## Memo on maximum atomic spin moment, degree of spin polarisation near the Fermi level and density of states near the Fermi level of crystals of three elements

The table below lists the maximum atomic spin moment, degree of spin polarisation near the Fermi level and density of states near the Fermi level of 11 crystals of three elements, which I calculated with WC in SIESTA 5.4.2. Before these calculations, all structures had been relaxed with PBEsol. I derived the mean atomic mass from each formula. It is not an output of the calculations.

```json
[
  {"crystal": "MnNi6Pt", "structure": "Fm-3m", "mean atomic mass (u)": 75, "max. spin moment of an atom (μB)": 3.513, "degree of spin polarisation (%)": 47.8, "DOS within 0.2 eV of the Fermi level (states/eV per atom)": 1.147},
  {"crystal": "Mn2PtMo", "structure": "F-43m", "mean atomic mass (u)": 100, "max. spin moment of an atom (μB)": 3.161, "degree of spin polarisation (%)": 9.4, "DOS within 0.2 eV of the Fermi level (states/eV per atom)": 1.116},
  {"crystal": "Mn2BiAs", "structure": "P-6m2", "mean atomic mass (u)": 98, "max. spin moment of an atom (μB)": 3.065, "degree of spin polarisation (%)": 4.1, "DOS within 0.2 eV of the Fermi level (states/eV per atom)": 0.565},
  {"crystal": "Fe3Co2Pd", "structure": "P4/mmm", "mean atomic mass (u)": 65, "max. spin moment of an atom (μB)": 2.851, "degree of spin polarisation (%)": 55.9, "DOS within 0.2 eV of the Fermi level (states/eV per atom)": 0.644},
  {"crystal": "Fe5Co4Ni", "structure": "P4/mmm", "mean atomic mass (u)": 57, "max. spin moment of an atom (μB)": 2.797, "degree of spin polarisation (%)": 69.3, "DOS within 0.2 eV of the Fermi level (states/eV per atom)": 0.923},
  {"crystal": "Fe5CoNi4", "structure": "P2/m", "mean atomic mass (u)": 57, "max. spin moment of an atom (μB)": 2.618, "degree of spin polarisation (%)": 42.7, "DOS within 0.2 eV of the Fermi level (states/eV per atom)": 0.745},
  {"crystal": "MgMnGe", "structure": "P4/nmm", "mean atomic mass (u)": 51, "max. spin moment of an atom (μB)": 2.155, "degree of spin polarisation (%)": 25.0, "DOS within 0.2 eV of the Fermi level (states/eV per atom)": 0.540},
  {"crystal": "CoNi2Cu", "structure": "Pmm2", "mean atomic mass (u)": 60, "max. spin moment of an atom (μB)": 1.660, "degree of spin polarisation (%)": 69.8, "DOS within 0.2 eV of the Fermi level (states/eV per atom)": 1.117},
  {"crystal": "AlCo2Cu2", "structure": "Imm2", "mean atomic mass (u)": 54, "max. spin moment of an atom (μB)": 1.520, "degree of spin polarisation (%)": 40.3, "DOS within 0.2 eV of the Fermi level (states/eV per atom)": 0.655},
  {"crystal": "Co2NiRu", "structure": "P4/mmm", "mean atomic mass (u)": 69, "max. spin moment of an atom (μB)": 1.241, "degree of spin polarisation (%)": 5.9, "DOS within 0.2 eV of the Fermi level (states/eV per atom)": 1.379},
  {"crystal": "FeHS2", "structure": "Cmcm", "mean atomic mass (u)": 30, "max. spin moment of an atom (μB)": 0.595, "degree of spin polarisation (%)": 36.6, "DOS within 0.2 eV of the Fermi level (states/eV per atom)": 0.623}
]
```

- I find the largest maximum atomic spin moment for MnNi6Pt, 3.513 μB, and the smallest maximum atomic spin moment for FeHS2, 0.595 μB.
- The data show a positive link between mean atomic mass and maximum atomic spin moment, although some crystals may not follow it.
- I find that Co2NiRu and Fe5Co4Ni break the tendency. Co2NiRu has the higher mean atomic mass (69 u to 57 u), while its maximum atomic spin moment, 1.241 μB, is smaller than that of Fe5Co4Ni, 2.797 μB.
- Crystals that contain manganese (4 of them) average 2.974 μB in maximum atomic spin moment, while the remaining ones average 1.897 μB.